**Numerical results for crystals of the NiAs type: Young's modulus, density, elastic constant C11 and lattice parameter c**

Listed below are 9 crystals of the NiAs type with their Young's modulus, density, elastic constant C11 and lattice parameter c, calculated in UPET 0.3.1 at the PET-OMAD-S level.

```
crystal  Young's modulus (GPa)  density (g/cm³)  C11 (GPa)  c (Å)
VN                      560.72             6.42      547.6   5.26
PdTe                     67.21             9.19      140.0   5.60
CdO                      71.82             8.08      177.0   5.73
AlAs                     75.44             4.70      126.4   5.93
VP                      295.27             5.29      238.3   6.26
CdSe                     34.81             7.01       89.1   6.56
NbP                     261.83             6.61      237.6   6.68
AlRh                    169.85             7.80      230.7   7.66
AlAg                     88.29             6.95      153.8   8.83
```

Of all entries, VN has the highest elastic constant C11 (547.6 GPa) and CdSe the lowest elastic constant C11 (89.1 GPa). As a tendency, the crystals with the higher elastic constants C11 also have the higher Young's moduli. The tendency does not hold for PdTe compared with AlAs. Although the elastic constant C11 of PdTe is higher, at 140.0 GPa against 126.4 GPa, its Young's modulus of 67.21 GPa is lower than the 75.44 GPa of AlAs.